This table lists 9 crystals that contain sulfur. For each one it gives the band gap, volume per atom, density and formation energy. All values were calculated with PBEsol in GPAW.

| crystal | structure | band gap (eV) | volume per atom (Å³) | density (g/cm³) | formation energy (eV/atom) |
|---|---|---|---|---|---|
| GeS2 | P3_221 | 1.7 | 22.505 | 3.4 | -0.267 |
| ZnBeTeS | Cm | 1.6 | 20.320 | 4.8 | -0.605 |
| Ba2ZrTiS6 | P-3m1 | 0.0 | 23.357 | 4.3 | -1.786 |
| CdAg2S2 | P-3m1 | 0.0 | 19.120 | 6.8 | -0.190 |
| Ge2SeS3 | Imm2 | 0.0 | 19.851 | 4.5 | -0.245 |
| LiCuS2 | Pnnm | 0.3 | 15.982 | 3.5 | -0.566 |
| Fe2PbS3 | Cmcm | 0.0 | 17.501 | 6.6 | -0.410 |
| NaLaS2 | R-3m | 2.4 | 24.815 | 3.8 | -1.870 |
| WS | WC type | 0.0 | 14.086 | 12.7 | -0.013 |

The volume per atom and the formation energy mostly pull in opposite directions. The crystals with the larger volume per atom tend to have the lower formation energy. Here's an exception. The volume per atom of Ge2SeS3, 19.851 Å³, is larger than the 15.982 Å³ of LiCuS2. Even so, the formation energy of Ge2SeS3 is higher: -0.245 eV/atom, where LiCuS2 has -0.566 eV/atom. The formation energy runs from -1.870 eV/atom for NaLaS2 up to -0.013 eV/atom for WS.